### Computed densities of states near the Fermi level for a set of crystals that contain germanium

The following table gives calculated values for the densities of states near the Fermi level of 14 crystals that contain germanium. The calculations were carried out in the unnamed code with HSE06. These calculations start from crystal structures that had been relaxed with r2SCAN. The mean atomic mass is included for comparison. It is fixed by the formula and is not a computed result.

```
crystal    structure  mean atomic mass (u)  DOS within 0.2 eV of the Fermi level (states/eV per atom)
Pt2Ge         I4/mmm                154.26                                                      0.217
HfGe            Cmcm                125.56                                                      0.294
Ge5Pb3           R3m                123.09                                                      0.286
TaWSi2Ge2       Cmmm                 94.37                                                      0.194
BaMgAgGe2      I-4m2                 82.95                                                      0.227
NbWSi2Ge2       Cmmm                 79.70                                                      0.213
NbGe2         P6_222                 79.39                                                      0.334
Ru2SiGe3        P3m1                 74.69                                                      0.354
Ti2MoGe2      P4/mbm                 67.39                                                      0.265
CaCo2Ge2      I4/mmm                 60.64                                                      0.223
TiVGe          P-62m                 57.15                                                      0.514
Ti2Ge          P-62m                 56.12                                                      0.433
V2GeC       P6_3/mmc                 46.63                                                      0.408
V2GeC            R3m                 46.63                                                      0.452
```

The table suggests an inverse connection between density of states near the Fermi level and mean atomic mass. Crystals with a higher density of states near the Fermi level usually show a lower mean atomic mass. Not every crystal fits this picture. For HfGe the density of states near the Fermi level is 0.294 states/eV per atom, which is higher than the 0.213 states/eV per atom of NbWSi2Ge2, but for NbWSi2Ge2 the mean atomic mass is 79.70 u, and that of HfGe, 125.56 u, is higher.

The density of states near the Fermi level ranges from 0.194 states/eV per atom for TaWSi2Ge2 to 0.514 states/eV per atom for TiVGe. Of the crystals in the table, 3 contain vanadium. Their mean density of states near the Fermi level is 0.458 states/eV per atom, whereas the remaining crystals have a mean of 0.276 states/eV per atom.